### Calculated mean nearest-neighbour distance and surface energy of films that contain nickel

Listed here are mean nearest-neighbour distance and surface energy for 9 films that contain nickel. They were obtained from calculations with UPET at the PET-OMat-S level.

```json
[
  {"crystal": "NiRuGe2(001)", "crystal structure": "P2_1/m", "film": "18.9 Å", "mean nearest-neighbour distance (Å)": 2.4082, "surface energy (J/m²)": 1.4},
  {"crystal": "LaNi2As2(100)", "crystal structure": "P4/nmm", "film": "6.4 Å", "mean nearest-neighbour distance (Å)": 2.4954, "surface energy (J/m²)": 0.9},
  {"crystal": "NiCu2(010)", "crystal structure": "Immm", "film": "3.5 Å", "mean nearest-neighbour distance (Å)": 2.4529, "surface energy (J/m²)": 1.9},
  {"crystal": "MnNi2Ge2(001)", "crystal structure": "Cmcm", "film": "9.9 Å", "mean nearest-neighbour distance (Å)": 2.3873, "surface energy (J/m²)": 0.8},
  {"crystal": "NiMoP2(10-10)", "crystal structure": "P6_3/mmc", "film": "8.7 Å", "mean nearest-neighbour distance (Å)": 2.3089, "surface energy (J/m²)": 1.5},
  {"crystal": "Mn2CoNiP2(010)", "crystal structure": "P2_1/m", "film": "5.1 Å", "mean nearest-neighbour distance (Å)": 2.2544, "surface energy (J/m²)": 1.9},
  {"crystal": "Ni4PdPt2(11-20)", "crystal structure": "R3m", "film": "6.6 Å", "mean nearest-neighbour distance (Å)": 2.4699, "surface energy (J/m²)": 2.0},
  {"crystal": "CoNi2Pd2(110)", "crystal structure": "I4mm", "film": "7.4 Å", "mean nearest-neighbour distance (Å)": 2.4816, "surface energy (J/m²)": 1.9},
  {"crystal": "Fe2CoNi(100)", "crystal structure": "I-4m2", "film": "3.5 Å", "mean nearest-neighbour distance (Å)": 2.3200, "surface energy (J/m²)": 2.4}
]
```

Within this set, the mean nearest-neighbour distance does not follow the surface energy in any evident way. The mean nearest-neighbour distance ranges from 2.2544 Å for Mn2CoNiP2(010) to 2.4954 Å for LaNi2As2(100).